Calculated density of states near the Fermi level and distance to the site's neighbours of point defects in crystals that contain aluminium

Table entries give the density of states near the Fermi level and distance to the site's neighbours for 10 point defects in crystals that contain aluminium. These values come from LDA calculations carried out in GPAW 26.7.0.

| crystal | crystal structure | defect | DOS within 0.4 eV of the Fermi level (states/eV per atom) | mean distance to neighbours (Å) |
|---|---|---|---|---|
| ZrAl3 | I4/mmm | 16.7% Hg | 0.332 | 2.921 |
| NbAl10Mo | R-3 | 10% Zn | 0.398 | 2.777 |
| Al6NiRu | P-6m2 | Ag-doped, cell of 32 atoms | 0.325 | 2.693 |
| AlIr | CsCl type | 12.5% Pb | 0.549 | 2.689 |
| Mn2AlAg | P4/mmm | 25% Cu | 0.780 | 2.665 |
| LiAl2Pd | Heusler | Ag-doped, cell of 32 atoms | 0.211 | 2.642 |
| Al2Cu | I4/mcm | 25% Pt | 0.328 | 2.557 |
| Al6CoNi | P-6m2 | 16.7% Zn | 0.214 | 2.362 |
| LiAlPI | R3m | 14.3% Zn | 0.204 | 2.319 |
| Al3B5As8 | Cm | 20% Si | 0.154 | 2.312 |

The density of states near the Fermi level ranges from 0.154 states/eV per atom for Al3B5As8 with 20% Si to 0.780 states/eV per atom for Mn2AlAg with 25% Cu. Where the distance to the site's neighbours is larger, the density of states near the Fermi level is mostly higher too. The tendency does not hold for ZrAl3 with 16.7% Hg and Mn2AlAg with 25% Cu: ZrAl3 with 16.7% Hg has the larger distance to the site's neighbours, 2.921 Å against 2.665 Å, but a lower density of states near the Fermi level, 0.332 states/eV per atom against 0.780 states/eV per atom.